**Calculated minimum direct gap, mean nearest-neighbour distance and electron affinity of films with (10-10) faces**

This table contains minimum direct gap, mean nearest-neighbour distance and electron affinity of 11 films with (10-10) faces, computed at the r2SCAN level with the unnamed plane-wave code.

| crystal | crystal structure | film | minimum direct gap (eV) | mean nearest-neighbour distance (Å) | electron affinity (eV) |
|---|---|---|---|---|---|
| ZnS(10-10) | P6_3mc | 4.4 Å | 1.1 | 2.18 | 3.99 |
| CdO(10-10) | wurtzite | 6.3 Å | 0.9 | 2.10 | 5.16 |
| ZnHgS2(10-10) | P6_3mc | 10.2 Å | 1.0 | 2.34 | 4.66 |
| BaCl2(10-10) | P-62m | 13.8 Å | 5.3 | 3.08 | 1.92 |
| CdTe(10-10) | wurtzite | 8.1 Å | 1.8 | 2.77 | 3.75 |
| SrCa2F6(10-10) | P-3m1 | 13.6 Å | 6.5 | 2.30 | 0.93 |
| InAs(10-10) | wurtzite | 7.4 Å | 1.1 | 2.60 | 4.02 |
| GaAs(10-10) | wurtzite | 14.0 Å | 1.3 | 2.42 | 3.84 |
| In2S3(10-10) | R-3c | 7.6 Å | 1.9 | 2.48 | 4.71 |
| MgTe(10-10) | – | 7 Å, Te at the surface | 2.4 | 2.92 | 3.91 |
| MgZn3Cd2O6(10-10) | P31m | 10.2 Å | 1.5 | 1.96 | 4.35 |

The minimum direct gap is largest for SrCa2F6(10-10) and smallest for CdO(10-10), with values of 6.5 eV and 0.9 eV respectively. Crystals with a larger minimum direct gap mostly have a smaller electron affinity. Not all crystals follow this pattern. For In2S3(10-10), the minimum direct gap is 1.9 eV and thus larger than the 1.1 eV of ZnS(10-10), while the electron affinity of In2S3(10-10) (4.71 eV) is larger than that of ZnS(10-10) (3.99 eV).